### Maximum atomic spin moment and formation energy in crystals of three elements

We use SIESTA to calculate, with RPBE, the maximum atomic spin moment and formation energy of 17 crystals of three elements. The table collects the results.

```
crystal                    max. spin moment of an atom (μB)  formation energy (eV/atom)
Fe2BSb (P2_1)                                         2.483                        0.25
Co4AgRh (P-6)                                         1.819                        0.22
FeCo2Ni (P4/mmm)                                      2.672                        0.01
FeNiIr2 (P4/mmm)                                      2.453                       -0.02
Co6WMo (P-6m2)                                        0.404                       -0.03
Fe2Ni9Pt (P4/mmm)                                     3.010                       -0.09
Fe2Pd9Pt (P4/mmm)                                     3.450                       -0.11
FeNiPt2 (P4/mmm)                                      3.068                       -0.21
BaCo2As2 (I4/mmm)                                     0.593                       -0.57
NiAs2O6 (P-31m)                                       1.638                       -0.85
TlNiF3 (cubic perovskite)                             1.621                       -1.88
VMnO4 (Cmmm)                                          3.042                       -1.96
RbNiF3 (cubic perovskite)                             1.612                       -2.34
KNiF3 (cubic perovskite)                              1.600                       -2.37
TaVO4 (P2_1/c)                                        1.853                       -2.61
HfVO4 (P-4m2)                                         1.065                       -2.63
MgMnF4 (Cmmm)                                         4.670                       -3.16
```

The maximum atomic spin moment ranges from 0.404 μB for Co6WMo to 4.670 μB for MgMnF4. Knowing the maximum atomic spin moment of a crystal in this table tells us little about its formation energy.